Below are calculated values of the surface energy, work function and mean nearest-neighbour distance for 12 films with (0001) faces, obtained with PBE in SIESTA 5.4.2.

| crystal | crystal structure | film | surface energy (J/m²) | work function (eV) | mean nearest-neighbour distance (Å) |
|---|---|---|---|---|---|
| Mg3Au(0001) | P6_3/mmc | 4.3 Å | 0.9 | 2.50 | 2.80 |
| Lu(0001) | hcp | 16.4 Å | 1.3 | 2.66 | 3.37 |
| Zr3Hf(0001) | P6_3/mmc | 5.1 Å | 1.7 | 3.59 | 2.93 |
| In(0001) | R-3m | 5.7 Å | 0.3 | 3.74 | 3.35 |
| Ti(0001) | hcp | 11.6 Å | 2.1 | 3.82 | 2.78 |
| Al(0001) | P6_3/mmc | 11.8 Å | 0.9 | 3.85 | 2.83 |
| VSi2(0001) | P6_422 | 6.3 Å | 2.2 | 4.06 | 2.50 |
| Cu(0001) | hcp | 12.3 Å | 1.7 | 4.68 | 2.55 |
| CuAu2(0001) | P-3m1 | 20.1 Å | 0.8 | 4.87 | 2.69 |
| Re(0001) | P6_3/mmc | 11.2 Å | 3.0 | 4.88 | 2.69 |
| Ni3S2(0001) | R32 | 9.3 Å | 1.4 | 4.99 | 2.23 |
| Rh3W(0001) | P6_3/mmc | 8.7 Å | 2.6 | 5.00 | 2.60 |

The work function tends to run against the mean nearest-neighbour distance, being smaller for most crystals whose mean nearest-neighbour distance is larger. In(0001) and Mg3Au(0001) run against this tendency. Although the mean nearest-neighbour distance of In(0001) is larger, 3.35 Å as against 2.80 Å, its work function (3.74 eV) is larger than that of Mg3Au(0001) (2.50 eV). A similar mean nearest-neighbour distance, 2.80 Å for Mg3Au(0001) and 2.78 Å for Ti(0001), does not mean a similar work function here: the values are 2.50 eV and 3.82 eV.